**Effective electron mass and mean nearest-neighbour distance: crystals that contain carbon**

We calculated the effective electron mass and mean nearest-neighbour distance of 11 crystals that contain carbon with r2SCAN, using GPAW. The table collects the results.

| crystal | electron mass (mₑ) | mean nearest-neighbour distance (Å) |
|---|---|---|
| Ba2Na2CS (P-6m2) | 0.25 | 2.8249 |
| Si5SnC6 (C2) | 0.29 | 1.9070 |
| BeAl2C2 (P-3m1) | 0.36 | 2.0242 |
| SiC (P-6m2) | 0.38 | 1.7691 |
| K2PdC2 (P-3m1) | 0.39 | 2.1017 |
| Si5C7 (P1) | 0.53 | 1.7321 |
| AgCNO (R3m) | 0.66 | 1.4926 |
| Li2CN2 (I4/mmm) | 0.73 | 1.5643 |
| HfSi2C3 (P3m1) | 0.85 | 1.9326 |
| BaCO3 (R3m) | 0.99 | 1.5822 |
| TiCO4 (F-43m) | 2.63 | 1.4431 |

The effective electron mass ranges from 0.25 mₑ for Ba2Na2CS up to 2.63 mₑ for TiCO4. Crystals with a larger mean nearest-neighbour distance mostly have a smaller effective electron mass. K2PdC2 and Si5SnC6 go against this. K2PdC2 has the larger mean nearest-neighbour distance, 2.1017 Å to 1.9070 Å, while its effective electron mass of 0.39 mₑ is larger than the 0.29 mₑ of Si5SnC6. Split the table: 3 crystals contain oxygen. Their mean effective electron mass is 1.43 mₑ, against 0.47 mₑ for the rest.